### Computed density, minimum direct gap and mean nearest-neighbour distance in crystals of space group Cm

Here you find 6 crystals of space group Cm with their density, minimum direct gap and mean nearest-neighbour distance, all calculated with r2SCAN using VASP.

```
crystal,density (g/cm³),minimum direct gap (eV),mean nearest-neighbour distance (Å)
Ge4Te3Se,5.792,0.502,2.71
SiGe2Sn,4.893,0.343,2.46
CdZnS2,4.501,1.996,2.38
MgZn4O5,5.127,1.593,1.97
Zn4TeS3,4.649,1.389,2.38
AlIn3As4,5.167,0.626,2.55
```

No crystal in the table has a minimum direct gap above that of CdZnS2 (1.996 eV) or below that of SiGe2Sn (0.343 eV). On the whole, minimum direct gap falls as mean nearest-neighbour distance rises in this table, though not in every case. Compare Ge4Te3Se with SiGe2Sn: with mean nearest-neighbour distance values of 2.71 Å and 2.46 Å, the mean nearest-neighbour distance of Ge4Te3Se is larger. Its minimum direct gap, however, is larger, at 0.502 eV against 0.343 eV. Among the 3 crystals that contain zinc, the minimum direct gap averages 1.659 eV. The remaining crystals average 0.490 eV.